The table below gives calculated net spin moment per atom and band gap on the k-point mesh for 7 crystals that contain barium, obtained with PBE+U as implemented in VASP. A gap below 0.1 eV counts as zero. Mean atomic mass depends only on the formula, so it is listed as given rather than computed.

```
crystal               net moment per atom (μB)  gap on the k-point mesh (eV)  mean atomic mass (u)
BaCr2F10 (Fmm2)                          0.308                          1.87                  33.2
KBaFeO3 (Cmce)                           0.000                          3.19                  46.7
Ba4Cr2Co2O9 (Fmm2)                       0.000                          2.12                  53.8
Ba3VRh2O9 (P6_3/mmc)                     0.058                          0.00                  54.2
Ba2VIrO6 (Fm-3m)                         0.000                          0.41                  61.4
Ba4VOs2O12 (R-3m)                        0.047                          0.00                  61.7
Ba2Tl2CoO6 (Cm)                          0.248                          0.00                  76.2
```

On the whole, band gap on the k-point mesh and mean atomic mass move in opposite directions: where the band gap on the k-point mesh is larger, the mean atomic mass tends to be lower. The trend does not hold for KBaFeO3 and BaCr2F10. Although KBaFeO3 has the larger band gap on the k-point mesh of the two (3.19 eV versus 1.87 eV), its mean atomic mass of 46.7 u is higher than that of BaCr2F10 (33.2 u). Averaged over the 3 entries that contain vanadium, the band gap on the k-point mesh is 0.14 eV, compared with 1.79 eV for the rest.